# Formation energy and minimum direct gap in crystals that contain oxygen

For this comparison I took 17 crystals that contain oxygen and calculated their formation energy and minimum direct gap with PBE, using CP2K 2026.2. The mean atomic mass is not a result of the calculations. I read it off the formula.

```
crystal             formation energy (eV/atom)  minimum direct gap (eV)  mean atomic mass (u)
ZnHgSn2O6 (R3)                           -1.12                     0.55                    60
Si2GeSnO8 (I-4m2)                        -1.79                     0.93                    31
ZnTeO4 (F-43m)                           -0.58                     0.99                    43
WSn3O8 (P2)                              -1.60                     1.07                    56
LiZn3SbO6 (R-3c)                         -1.29                     1.15                    38
HfTiGe2O8 (Cmmm)                         -2.37                     1.25                    42
LiRhO2 (R-3m)                            -1.22                     1.31                    35
MgZn2O3 (Imm2)                           -1.79                     1.36                    34
CaZnGe2O6 (P4/mmm)                       -1.49                     1.45                    35
VPb2SbO6 (Amm2)                          -1.57                     1.61                    68
TiSiSn2O8 (C2/m)                         -2.02                     1.74                    37
ZrTi3O8 (Cmmm)                           -3.08                     1.98                    30
Hf2In2O7 (C2/m)                          -2.54                     2.59                    64
Ca8ZnCdO10 (R-3m)                        -2.58                     2.59                    33
HfSi3O8 (Immm)                           -2.67                     3.61                    33
CaWO4 (I4_1/amd)                         -2.68                     4.46                    48
HfSiO4 (C222_1)                          -3.10                     4.69                    45
```

HfSiO4 has the largest minimum direct gap here (4.69 eV), while ZnHgSn2O6 sits at the other end with 0.55 eV. I see a general tendency for the formation energy to be lower when the minimum direct gap is larger. It is a tendency, not a law.

The rule does not hold for LiRhO2 compared with Si2GeSnO8. Its minimum direct gap is larger (1.31 eV versus 0.93 eV), but its formation energy is higher (-1.22 eV/atom versus -1.79 eV/atom). The 4 crystals that contain hafnium average 3.04 eV in minimum direct gap. The remaining ones average 1.63 eV.